**Comparison of maximum atomic spin moment and volume per atom across crystals that contain oxygen**

For 13 crystals that contain oxygen, we calculated the maximum atomic spin moment and volume per atom with r2SCAN in VASP, and the results are collected below. The mean atomic mass was worked out from the formula of each crystal, not from the calculations.

\begin{tabular}{lrrr}
\hline
crystal & max. spin moment of an atom (μB) & volume per atom (Å³) & mean atomic mass (u) \\
\hline
CrW2O9 (P4/mmm) & 1.5 & 13.3 & 47 \\
BaCoO3 (P6\_3/mmc) & 0.8 & 13.0 & 49 \\
RuBiO3 (cubic perovskite) & 0.9 & 12.4 & 72 \\
Ca2ScRuO6 (C2/m) & 2.1 & 12.0 & 32 \\
LaMnO3 (cubic perovskite) & 3.7 & 11.9 & 48 \\
ScMnFeBiO6 (R3) & 3.6 & 11.2 & 46 \\
AlIn2RuO6 (R-3) & 0.8 & 10.9 & 45 \\
HfVO4 (Pc) & 1.0 & 10.5 & 49 \\
Cr2FeO4 (spinel) & 3.6 & 10.4 & 32 \\
CrPO4 (Cmcm) & 2.9 & 10.3 & 24 \\
Co2NiO4 (spinel) & 1.6 & 9.2 & 34 \\
Li7Mn4IrO12 (C2) & 3.6 & 8.7 & 27 \\
Li7Mn4CoO12 (C2) & 3.7 & 8.4 & 22 \\
\hline
\end{tabular}

The volume per atom ranges from 8.4 Å³ for Li7Mn4CoO12 up to 13.3 Å³ for CrW2O9. There is a general tendency here: where the mean atomic mass is higher, the volume per atom is usually larger as well. Comparing HfVO4 and Ca2ScRuO6 shows an exception. The mean atomic mass is higher for HfVO4 (49 u) than for Ca2ScRuO6 (32 u). The volume per atom, however, is smaller for HfVO4 (10.5 Å³) than for Ca2ScRuO6 (12.0 Å³).